MACE-MPA-0 calculations in MACE 0.3.16 gave the elastic constant C33, transverse speed of sound, longitudinal speed of sound and Poisson's ratio listed here for 17 crystals of three elements.

| crystal | structure | C33 (GPa) | transverse speed of sound (km/s) | longitudinal speed of sound (km/s) | Poisson's ratio |
|---|---|---|---|---|---|
| SiGeS4 | I-4 | 46.0 | 2.4 | 4.09 | 0.224 |
| NiWSi2 | P4/mmm | 331.7 | 2.5 | 5.85 | 0.389 |
| LiBiO3 | R3c | 155.3 | 2.6 | 4.51 | 0.241 |
| NiCuPt | P3m1 | 284.5 | 2.3 | 4.60 | 0.329 |
| MoSiGe | P4mm | 332.2 | 4.3 | 7.11 | 0.202 |
| Ni3Cu3Sn2 | P-6m2 | 224.6 | 2.3 | 4.61 | 0.330 |
| Al3InO6 | R-3 | 356.1 | 4.5 | 8.31 | 0.288 |
| InPt2Ir | P4/mmm | 268.0 | 2.0 | 4.12 | 0.346 |
| Al2Co6C | P4/mmm | 254.0 | 3.5 | 6.65 | 0.309 |
| TaGaO4 | I4_1/amd | 455.3 | 3.3 | 6.66 | 0.344 |
| Sc5GaN6 | P-3m1 | 422.3 | 5.4 | 9.02 | 0.220 |
| ZrMoSi | P-62m | 288.9 | 3.6 | 6.76 | 0.295 |
| AlCo4Ge3 | R3 | 281.2 | 3.3 | 6.00 | 0.275 |
| SrCrO4 | I4_1/amd | 151.3 | 2.1 | 4.66 | 0.374 |
| In2AsP | R-3m | 100.3 | 2.2 | 4.21 | 0.312 |
| Sc2CoPb | P4/mmm | 103.2 | 2.0 | 3.92 | 0.317 |
| Nb2RuC | P6_3/mmc | 318.8 | 2.8 | 5.97 | 0.360 |

TaGaO4 has the highest elastic constant C33 in the table, 455.3 GPa, and SiGeS4 the lowest elastic constant C33, 46.0 GPa. On the whole, the longitudinal speed of sound is higher where the elastic constant C33 is higher.

InPt2Ir and SrCrO4 are an exception. With 268.0 GPa against 151.3 GPa, InPt2Ir has the higher elastic constant C33, yet its longitudinal speed of sound of 4.12 km/s is lower than the 4.66 km/s of SrCrO4. The elastic constant C33 of NiCuPt and of ZrMoSi is almost equal, 284.5 GPa and 288.9 GPa, yet the longitudinal speed of sound differs clearly, 4.60 km/s against 6.76 km/s.